Below: ionisation energy, energy above the bulk and electron affinity for 8 sheets that contain tin, as calculated with rev-vdW-DF2 in Quantum ESPRESSO.

```
crystal               form  ionisation energy (eV)  energy above the bulk (J/m²)  electron affinity (eV)
Sn4SeS3       single layer                     4.5                          0.50                     3.5
SnS               3 layers                     4.6                          0.52                     3.6
GeSnS2            2 layers                     5.0                          0.57                     4.1
ZrTi2Sn2Se10      2 layers                     5.7                          0.32                     5.7
GeSnS3            2 layers                     5.7                          0.37                     4.3
Hf4TiSnS12        2 layers                     6.5                          0.32                     6.1
SnPbCl2O2         2 layers                     7.2                          0.17                     5.1
SnSO4             2 layers                     8.3                          0.77                     4.4
```

- The electron affinity ranged from 3.5 eV for Sn4SeS3 up to 6.1 eV for Hf4TiSnS12.
- In most cases, a crystal with a larger electron affinity also showed a higher ionisation energy.
- ZrTi2Sn2Se10 and SnSO4 were one exception. Although ZrTi2Sn2Se10 had the larger electron affinity (5.7 eV, against 4.4 eV for SnSO4), its ionisation energy of 5.7 eV was lower than the 8.3 eV of SnSO4.